Results for films with (110) faces: ionisation energy, minimum direct gap and electron affinity

Calculations with PBE, run in CP2K, provide the ionisation energy, minimum direct gap and electron affinity of the 16 films with (110) faces below. Before these calculations, a relaxation with PBEsol fixed the crystal structures.

```
crystal         crystal structure    film  ionisation energy (eV)  minimum direct gap (eV)  electron affinity (eV)
SiS2(110)                   I-42d  11.7 Å                     6.7                     2.47                   4.284
KInS2(110)                  I-42d   5.1 Å                     5.1                     2.79                   2.359
Na4H3F(110)                P4/mmm   4.7 Å                     4.3                     3.58                   0.779
InP(110)              zinc blende  12.5 Å                     5.2                     1.13                   4.080
Zn2GeO4(110)                I-42d   5.0 Å                     7.9                     2.48                   5.398
V2Cd2O7(110)                 C2/m  16.3 Å                     7.1                     2.70                   4.574
GaP(110)              zinc blende   3.9 Å                     5.7                     2.08                   3.833
Sc2AlGaN4(110)             P4/mmm  10.8 Å                     3.8                     0.43                   3.325
Ta2O5(110)                   Cmmm  11.0 Å                     6.6                     2.81                   4.174
Rb4HCl3(110)               P4/mmm   9.7 Å                     3.9                     3.27                   0.855
ScTaO4(110)                I4_1md   7.1 Å                     7.7                     3.53                   4.230
NaSi2N3(110)               Cmc2_1   4.8 Å                     4.2                     3.15                   1.353
KNaLi2Te2(110)               Pmma   9.3 Å                     4.3                     2.05                   2.278
ZnS(110)              zinc blende  17.1 Å                     6.0                     2.35                   3.677
LaH3(110)                   Fm-3m   5.8 Å                     2.5                     0.81                   1.863
SiGeO4(110)                I4_1md   4.3 Å                     8.6                     3.19                   5.457
```

The electron affinity ranges from 0.779 eV for Na4H3F(110) to 5.457 eV for SiGeO4(110). Crystals with a larger electron affinity tend to have a higher ionisation energy as well, though not in every case.

Against the trend, the ionisation energy of Sc2AlGaN4(110) is lower than that of Na4H3F(110), 3.8 eV against 4.3 eV, although its electron affinity is larger, 3.325 eV against 0.779 eV. Likewise, InP(110) has a larger electron affinity than ZnS(110) (4.080 eV against 3.677 eV) and still a lower ionisation energy (5.2 eV against 6.0 eV). A mean electron affinity of 1.166 eV holds for the 3 crystals that contain hydrogen, against 3.771 eV for the rest.